**Results for films that contain arsenic: work function, mean nearest-neighbour distance and surface energy**

For 8 films that contain arsenic, the work function, mean nearest-neighbour distance and surface energy were calculated with LDA. The calculations were performed with Quantum ESPRESSO, and the results are collected in the table.

| crystal | crystal structure | film | work function (eV) | mean nearest-neighbour distance (Å) | surface energy (J/m²) |
|---|---|---|---|---|---|
| AlB3As2P2(11-20) | R3m | 5.1 Å | 5.6 | 1.9909 | 1.40 |
| ZnSiAsP(11-20) | R3m | 5.7 Å | 5.5 | 2.2472 | 0.88 |
| CrCoAs(100) | P4/nmm | 5.3 Å | 4.8 | 2.3534 | 2.13 |
| Al4InSbAs4(010) | Imm2 | 6.2 Å | 5.2 | 2.4800 | 0.83 |
| YVAs4(100) | Pmn2_1 | 3.5 Å | 4.5 | 2.5037 | 1.04 |
| SrPtAs(11-20) | P6_3/mmc | 6.3 Å | 3.9 | 2.6364 | 1.20 |
| SbAs(11-20) | R3m | 4.0 Å | 4.6 | 2.6731 | 0.44 |
| Sn2AsI(11-20) | R-3m | 6.4 Å | 4.6 | 2.8782 | 0.51 |

In general, a larger work function is accompanied by a smaller mean nearest-neighbour distance. Counter to this tendency, the mean nearest-neighbour distance of Sn2AsI(11-20) (2.8782 Å) is larger than that of SrPtAs(11-20) (2.6364 Å), even though the work function of Sn2AsI(11-20) is larger (4.6 eV vs 3.9 eV). Of the crystals listed, AlB3As2P2(11-20) has the largest work function (5.6 eV) and SrPtAs(11-20) the smallest work function (3.9 eV).